This brief covers 8 films that contain aluminium. For each, it gives electron affinity and band gap. The values come from PW91 calculations run in GPAW 26.7.0. The structures were relaxed beforehand with PBEsol.

| crystal | crystal structure | film | electron affinity (eV) | band gap (eV) |
|---|---|---|---|---|
| AlBN2(11-20) | P3m1 | 8.6 Å | 2.416 | 2.7 |
| AlGa2In2As5(010) | Cm | 8.2 Å | 3.783 | 1.2 |
| GaAlP2(010) | Pmc2_1 | 13.3 Å | 3.839 | 1.6 |
| AlGaInSb3(11-20) | P3m1 | 8.9 Å | 3.974 | 0.7 |
| GaAlAs2(11-20) | R3m | 14.0 Å | 4.222 | 0.8 |
| Al2Ga3InSb6(10-10) | P31m | 6.6 Å | 4.301 | 0.6 |
| AlGa2InS6(010) | Cm | 7.4 Å | 4.532 | 0.7 |
| AlIn5N6(10-10) | P31m | 10.4 Å | 4.728 | 0.7 |

- The band gap spans from 0.6 eV for Al2Ga3InSb6(10-10) to 2.7 eV for AlBN2(11-20).
- Sorting by electron affinity roughly reverses the order by band gap. The crystals with a larger electron affinity mostly show a smaller band gap.
- AlIn5N6(10-10) and Al2Ga3InSb6(10-10) form an exception. AlIn5N6(10-10) has a larger electron affinity (4.728 eV against 4.301 eV). Its band gap is larger all the same (0.7 eV against 0.6 eV).
- Split the table by whether the crystals contain indium. The 5 that do average 0.8 eV in band gap. The rest average 1.7 eV.